We begin with a table of 7 crystals of space group R-3, giving the elastic constant C33 and lattice parameter a of each as calculated with r2SCAN+rVV10 in the unnamed program.

<table>
<tr><th>crystal</th><th>C33 (GPa)</th><th>a (Å)</th></tr>
<tr><td>In2O3</td><td>176.69</td><td>5.54</td></tr>
<tr><td>MgGeO3</td><td>318.10</td><td>4.93</td></tr>
<tr><td>MnNiO3</td><td>324.66</td><td>4.87</td></tr>
<tr><td>Al2O3</td><td>371.66</td><td>4.80</td></tr>
<tr><td>La2MnCdO6</td><td>242.47</td><td>5.75</td></tr>
<tr><td>ScInO3</td><td>248.64</td><td>5.41</td></tr>
<tr><td>MgCoO3</td><td>292.25</td><td>4.87</td></tr>
</table>

The elastic constant C33 is highest for Al2O3 (371.66 GPa) and lowest for In2O3 (176.69 GPa). Crystals with a higher elastic constant C33 tend, on the whole, to have a smaller lattice parameter a. This does not hold for every pair. Although the elastic constant C33 of MgGeO3 (318.10 GPa) is higher than that of MgCoO3 (292.25 GPa), the lattice parameter a of MgGeO3 is larger: 4.93 Å against 4.87 Å.